The following table contains the maximum shift of a host atom, outward shift of the neighbours and defect formation energy of 15 point defects in crystals that contain gallium. None of the values are measured. They were obtained from calculations with SevenNet-0 in SevenNet 0.13.0.

```
crystal      crystal structure                                                       defect  max. shift of a host atom (Å)  mean outward shift of neighbours (Å)  defect formation energy (eV)
Al5Ga3Au4                P-43m                                 Ga vacancy, cell of 23 atoms                           0.06                                 0.006                          0.72
GaAlSb2                    R3m  Al-on-Sb antisite (next to 3 Al and 1 Ga), cell of 28 atoms                           0.08                                -0.081                          1.41
ZnGa2O4                 spinel                          Zn-on-Ga antisite, cell of 28 atoms                           0.10                                 0.076                          2.65
AlGaSbAs                    Pm            Al-on-Sb antisite (site 2 of 2), cell of 32 atoms                           0.12                                -0.082                          1.14
SrAlGa                   P-6m2                                 Sr vacancy, cell of 23 atoms                           0.14                                 0.019                          2.33
Ga2SbAs                    R3m                          As-on-Sb antisite, cell of 28 atoms                           0.14                                -0.133                         -0.45
GaInSb2                  P-4m2                          Ga-on-Sb antisite, cell of 32 atoms                           0.17                                -0.134                          0.68
VGaC2                      R3m           C vacancy (next to 1 Ga and 3 V), cell of 27 atoms                           0.21                                -0.104                          0.43
ThGaRh                   P-62m  Th-on-Rh antisite (next to 3 Ga and 6 Th), cell of 27 atoms                           0.21                                 0.124                          3.52
Y2Ga8Co                 P4/mmm                   Ga vacancy (site 2 of 3), cell of 32 atoms                           0.23                                -0.031                          0.79
Al3Ga2Sb4As                R3m            Sb-on-Al antisite (site 2 of 3), cell of 30 atoms                           0.23                                 0.217                          1.05
GaAlP2                    P3m1                                 Al vacancy, cell of 35 atoms                           0.27                                -0.272                          3.38
Al2GaAs3                    Cc                                 Ga vacancy, cell of 35 atoms                           0.28                                -0.257                          2.15
AlGa2Bi3                  P3m1            Bi-on-Ga antisite (site 2 of 2), cell of 24 atoms                           0.29                                 0.241                          0.36
GaAl3As4                    Pm                   As vacancy (site 7 of 8), cell of 31 atoms                           0.64                                -0.358                          3.47
```

Sorting the crystals by outward shift of the neighbours reveals no consistent pattern in their maximum shift of a host atom. Among the crystals in the table, the Bi-on-Ga antisite in AlGa2Bi3 has the largest outward shift of the neighbours, at 0.241 Å, and the As vacancy in GaAl3As4 the smallest, at -0.358 Å.